The table lists the volume per atom, maximum zone-centre phonon frequency without LO shift and Young's modulus of 11 crystals that contain titanium, calculated with PET-MAD-S 1.6 in UPET.

| crystal | volume per atom (Å³) | max. phonon at Γ, no LO shift (cm⁻¹) | Young's modulus (GPa) |
|---|---|---|---|
| Ti2AlGa (Pmmm) | 15.758 | 334.50 | 169.9 |
| TiGa6W (C2/m) | 14.937 | 267.58 | 174.8 |
| Ti5WC3 (Cm) | 12.937 | 704.57 | 177.8 |
| Ti3Ru2W (P4/mmm) | 15.006 | 345.20 | 205.1 |
| Ti2NbAl9 (C2/m) | 15.673 | 348.95 | 212.2 |
| Ti3Nb3Al2C4 (P3m1) | 12.974 | 666.08 | 322.1 |
| HfTiNbN3 (I4mm) | 10.806 | 584.34 | 324.2 |
| TiNbCN (P3m1) | 10.789 | 673.47 | 339.4 |
| TiNb3WC5 (R3m) | 10.892 | 627.27 | 377.8 |
| Ti4VC2N3 (R3m) | 9.597 | 658.21 | 395.2 |
| Zr3Ti3C2N4 (Cm) | 11.114 | 625.43 | 398.4 |

Across the table, the Young's modulus ranged from 169.9 GPa for Ti2AlGa to 398.4 GPa for Zr3Ti3C2N4. In general, the volume per atom was smaller where the Young's modulus was higher. Zr3Ti3C2N4 and TiNbCN went against this tendency. Zr3Ti3C2N4 had the higher Young's modulus (398.4 GPa against 339.4 GPa), yet its volume per atom (11.114 Å³) was larger than that of TiNbCN (10.789 Å³). The comparison of Ti2NbAl9 with TiGa6W also went against the tendency: with the higher Young's modulus of the two (212.2 GPa against 174.8 GPa), Ti2NbAl9 still had the larger volume per atom (15.673 Å³ against 14.937 Å³).